The table lists the maximum zone-centre phonon frequency without LO shift, volume per atom and minimum optical phonon frequency of 13 crystals that contain indium. The values were calculated with PET-OMat-S in UPET 0.3.1.

| crystal | max. phonon at Γ, no LO shift (cm⁻¹) | volume per atom (Å³) | min. optical phonon at Γ (cm⁻¹) |
|---|---|---|---|
| Al4InN5 (Immm) | 746 | 9.402 | -170.06 |
| InCu4Sn2Sb (I4/mmm) | 164 | 20.130 | -69.83 |
| InCuPd (P-6m2) | 205 | 16.375 | -44.43 |
| In2TeS (Ima2) | 283 | 30.655 | -32.85 |
| In3CuSn (Cm) | 160 | 23.945 | 11.35 |
| In4CoCu7 (P-3m1) | 190 | 14.950 | 23.57 |
| In3Sb2As (Imm2) | 196 | 34.084 | 36.55 |
| AlIn2Sb3 (I-4m2) | 293 | 34.280 | 38.70 |
| In3BP4 (Pm) | 652 | 22.136 | 41.01 |
| In2Cu2Au (P3m1) | 193 | 18.550 | 51.37 |
| InPt5As (P4/mmm) | 228 | 16.832 | 60.90 |
| Y3InC (Pm-3m) | 317 | 23.826 | 96.23 |
| Y3Al2InN6 (P31m) | 667 | 15.246 | 115.47 |

No clear link between the volume per atom and the maximum zone-centre phonon frequency without LO shift appears in these data. The 3 crystals that contain antimony have a mean volume per atom of 29.498 Å³. The others have a mean of 19.192 Å³. An imaginary phonon frequency appears in the table as a negative value. Where one occurs, the structure is not stable in its present form.